Crystals of four elements with their computed band gap and effective hole mass

We calculated the band gap and effective hole mass for 9 crystals of four elements using HSE06 in VASP, and the results are gathered in the table.

```json
[
  {"crystal": "Cu2HgSnSe4 (I-4)", "band gap (eV)": 0.4, "hole mass (mₑ)": 0.137},
  {"crystal": "AgSbSeS (R3m)", "band gap (eV)": 0.5, "hole mass (mₑ)": 0.242},
  {"crystal": "HgPb2SeS2 (P-3m1)", "band gap (eV)": 0.8, "hole mass (mₑ)": 0.540},
  {"crystal": "AlGaCu2Te4 (Pc)", "band gap (eV)": 1.5, "hole mass (mₑ)": 0.262},
  {"crystal": "TaCuAg2Te4 (P-42m)", "band gap (eV)": 1.9, "hole mass (mₑ)": 0.629},
  {"crystal": "NaAlCd2Te4 (I-42m)", "band gap (eV)": 2.0, "hole mass (mₑ)": 0.360},
  {"crystal": "Mg2ZnCdO4 (P3m1)", "band gap (eV)": 2.3, "hole mass (mₑ)": 1.187},
  {"crystal": "Mg2ZnCdSe4 (I-42m)", "band gap (eV)": 2.7, "hole mass (mₑ)": 0.399},
  {"crystal": "Cd2Cu3AgI8 (C2)", "band gap (eV)": 2.7, "hole mass (mₑ)": 0.633}
]
```

If you separate out the 4 crystals that contain cadmium, their mean band gap comes to 2.4 eV. The remaining crystals have a mean of 1.0 eV. Crystals with a larger effective hole mass tend to have a larger band gap as well, though the trend has exceptions. A case that breaks the pattern is HgPb2SeS2. Its effective hole mass of 0.540 mₑ is larger than the 0.360 mₑ of NaAlCd2Te4, and yet its band gap, at 0.8 eV, is smaller than the 2.0 eV of NaAlCd2Te4.